Crystals of space group F-43m: elastic constant C12, longitudinal speed of sound, volume per atom and minimum optical phonon frequency

Below are the elastic constant C12, longitudinal speed of sound, volume per atom and minimum optical phonon frequency of 6 crystals of space group F-43m, each calculated with CHGNet 0.3.0 using the chgnet package.

\begin{tabular}{lrrrr}
\hline
crystal & C12 (GPa) & longitudinal speed of sound (km/s) & volume per atom (Å³) & min. optical phonon at Γ (cm⁻¹) \\
\hline
NaLaTaAlO6 & 109.3 & 6.482 & 11.766 & -188.40 \\
NaLuCo4O8 & 114.7 & 5.078 & 10.769 & 113.08 \\
ZnCdCo4O8 & 106.8 & 5.052 & 10.441 & 92.55 \\
CaCdCo4O8 & 80.6 & 4.566 & 11.042 & 96.62 \\
CdCo4HgO8 & 69.4 & 3.686 & 11.012 & 56.35 \\
CsRbSiF6 & 11.6 & 2.522 & 19.122 & 52.82 \\
\hline
\end{tabular}

- I see a tendency for a higher longitudinal speed of sound to go with a higher elastic constant C12. It is not without exceptions.
- NaLaTaAlO6 and NaLuCo4O8 do not fit the tendency. With 6.482 km/s against 5.078 km/s, NaLaTaAlO6 has the higher longitudinal speed of sound, while its elastic constant C12 of 109.3 GPa is lower than the 114.7 GPa of NaLuCo4O8.
- For elastic constant C12, the range runs from 11.6 GPa for CsRbSiF6 up to 114.7 GPa for NaLuCo4O8.

I list imaginary phonon frequencies as negative values. Any negative entry therefore means the structure is not stable as given.